Listed below are the mean nearest-neighbour distance and maximum atomic spin moment of 7 crystals of space group C2/m, as calculated with PBEsol in GPAW.

```
crystal	mean nearest-neighbour distance (Å)	max. spin moment of an atom (μB)
AlCo2Ni	2.442	1.3
V3S4	2.332	1.4
Li2TaVGa2S8	2.374	1.5
V3Te4	2.644	1.6
FeCo4	2.442	2.5
MnCoPd2	2.629	3.5
MnZnSe2	2.648	4.0
```

Sorting by maximum atomic spin moment brings out a trend: the mean nearest-neighbour distance is mostly larger where the maximum atomic spin moment is larger, even if not in every case. For Li2TaVGa2S8 and AlCo2Ni the tendency is reversed: maximum atomic spin moment 1.5 μB against 1.3 μB, mean nearest-neighbour distance 2.374 Å against 2.442 Å, so Li2TaVGa2S8 has the larger maximum atomic spin moment but the smaller mean nearest-neighbour distance. At the top end of the mean nearest-neighbour distance range stands MnZnSe2 with 2.648 Å. The bottom end is V3S4 with 2.332 Å.